### Crystals of four elements compared by mean nearest-neighbour distance, band gap and density

Calculated values of mean nearest-neighbour distance, band gap and density for 11 crystals of four elements are collected in the table. The calculations used r2SCAN in VASP.

```
crystal      structure  mean nearest-neighbour distance (Å)  band gap (eV)  density (g/cm³)
Al2InSb2As        Imm2                                2.564           1.18             4.66
LuAl4In3O12         R3                                1.933           3.35             6.69
CaMgHN              C2                                2.180           2.70             2.51
CsPbI2Cl        P4/mmm                                3.258           1.79             4.54
CdPb3Te2Se2     P2_1/m                                3.016           0.78             7.81
MgPbSeS         P4/mmm                                2.870           0.00             5.89
HfTi2NbO8         Pmmm                                2.002           0.00             6.04
Y2AlInN4          P2/m                                2.256           1.92             6.20
SrCaNF             R3m                                2.513           2.17             3.89
W2MoTeO12         Pmmm                                1.890           0.46             6.00
KNaIn2Te4         I422                                3.035           1.20             4.96
```

Across the table, the density and the mean nearest-neighbour distance vary without a clear connection.